Below are the mean nearest-neighbour distance, density and transverse speed of sound of 13 crystals that contain magnesium. All values come from calculations with r2SCAN+rVV10 in the unnamed plane-wave code.

\begin{tabular}{lrrrr}
\hline
crystal & structure & mean nearest-neighbour distance (Å) & density (g/cm³) & transverse speed of sound (km/s) \\
\hline
MgBe3O4 & I-42m & 1.69 & 3.0 & 5.93 \\
MgSiO3 & R3c & 1.80 & 4.0 & 6.28 \\
MgTiO3 & R3c & 1.89 & 3.9 & 4.84 \\
MgGeO3 & R-3 & 1.89 & 5.0 & 4.69 \\
MgHfAl2O6 & P4/mmm & 1.94 & 6.2 & 4.62 \\
MgZnSn2O6 & R3 & 2.03 & 6.2 & 3.38 \\
MgPbO3 & R3c & 2.06 & 7.8 & 3.09 \\
MgSiP2 & I-42d & 2.32 & 2.3 & 4.01 \\
MgSiAsP & I2\_12\_12\_1 & 2.35 & 3.0 & 3.38 \\
MgSiAs2 & I-42d & 2.42 & 3.6 & 2.96 \\
BaMg4Si3 & P4/mmm & 2.77 & 2.9 & 4.06 \\
Mg3Al & Cu3Au type & 3.08 & 2.0 & 3.71 \\
Mg3Cd & Cu3Au type & 3.11 & 3.6 & 2.24 \\
\hline
\end{tabular}

Where the mean nearest-neighbour distance is larger, the transverse speed of sound is usually lower. The tendency does not hold for BaMg4Si3 and MgPbO3. Of the two, BaMg4Si3 has the larger mean nearest-neighbour distance (2.77 Å against 2.06 Å), while its transverse speed of sound is higher: 4.06 km/s against 3.09 km/s.

Also at odds with the tendency are MgSiP2 and MgZnSn2O6. With 2.32 Å against 2.03 Å, MgSiP2 has the larger mean nearest-neighbour distance, while its transverse speed of sound is higher (4.01 km/s compared with 3.38 km/s for MgZnSn2O6). The transverse speed of sound ranges from 2.24 km/s for Mg3Cd to 6.28 km/s for MgSiO3.